What follows is a table of 13 films with (110) faces. The electron affinity and minimum direct gap in it were calculated at the PBE+D3(BJ) level with Quantum ESPRESSO 7.5. Before these calculations, the structures had been relaxed with a different method, PBE.

| crystal | crystal structure | film | electron affinity (eV) | minimum direct gap (eV) |
|---|---|---|---|---|
| Sn2H(110) | – | 9 Å, H-capped, H at the surface | 4.3 | 0.3 |
| Na2Ag4Te3(110) | – | 8 Å, Ag at the surface | 4.9 | 0.4 |
| CdO(110) | zinc blende | 7.3 Å | 5.0 | 0.7 |
| Ge6Sb2N4O3(110) | – | 9 Å, Sb at the surface | 4.4 | 1.0 |
| AlCuTe2(110) | I-42d | 10.8 Å | 4.1 | 1.3 |
| SnO2(110) | I-42d | 10.3 Å | 6.1 | 1.7 |
| Na2Te(110) | – | 8 Å, Na at the surface | 2.7 | 2.0 |
| MgO(110) | rock salt | 9.0 Å | 2.6 | 2.0 |
| Na2Li4Te3(110) | – | 8 Å, Li at the surface | 2.9 | 2.2 |
| SiC(110) | zinc blende | 4.6 Å, H-capped | 2.5 | 2.9 |
| RbNaHI(110) | P4mm | 9.2 Å | 1.5 | 3.3 |
| CsI(110) | CsCl type | 16.5 Å | 1.6 | 3.3 |
| NaCl(110) | rock salt | 12.1 Å | 2.0 | 4.3 |

On the whole, minimum direct gap and electron affinity move in opposite directions here. Where the minimum direct gap is larger, the electron affinity is usually smaller. SnO2(110) and Sn2H(110) go against the trend. The minimum direct gap is larger for SnO2(110) (1.7 eV versus 0.3 eV), but the electron affinity of SnO2(110) (6.1 eV) is larger than that of Sn2H(110) (4.3 eV). In this set, SnO2(110) has the largest electron affinity, 6.1 eV, and RbNaHI(110) the smallest, 1.5 eV. Among the 4 crystals that contain oxygen, the mean electron affinity is 4.5 eV. The remaining crystals give 2.9 eV.